The following table lists 9 crystals that contain molybdenum together with their mean nearest-neighbour distance and density, values that were obtained from PBE calculations carried out in VASP. The mean atomic mass requires no calculation, since it is fixed by the chemical formula alone.

```
crystal	structure	mean nearest-neighbour distance (Å)	mean atomic mass (u)	density (g/cm³)
CdMoSnO6	P312	2.005	47.01	5.863
Ca3HfMoO7	I4mm	2.115	42.22	5.164
NbMoCN	Pmm2	2.177	53.72	8.479
Nb2MoN3	P-62m	2.189	53.96	8.521
HfWMo2N4	P2/m	2.193	76.28	12.012
Cs2TlMoF6	Fm-3m	2.401	68.01	5.187
MoSiGe	Cmcm	2.642	65.55	7.519
Ta2CoMo	Heusler	2.733	129.20	13.650
WMo	P4/nmm	2.746	139.90	14.538
```

The largest mean nearest-neighbour distance in the table is found for WMo, namely 2.746 Å, and the smallest for CdMoSnO6, namely 2.005 Å. Looking across the table, the mean atomic mass is mostly higher where the mean nearest-neighbour distance is larger, even if this does not hold for every pair of crystals. MoSiGe runs against this tendency: its mean nearest-neighbour distance of 2.642 Å is larger than that of HfWMo2N4 (2.193 Å), yet its mean atomic mass, 65.55 u, is lower than the 76.28 u found for HfWMo2N4.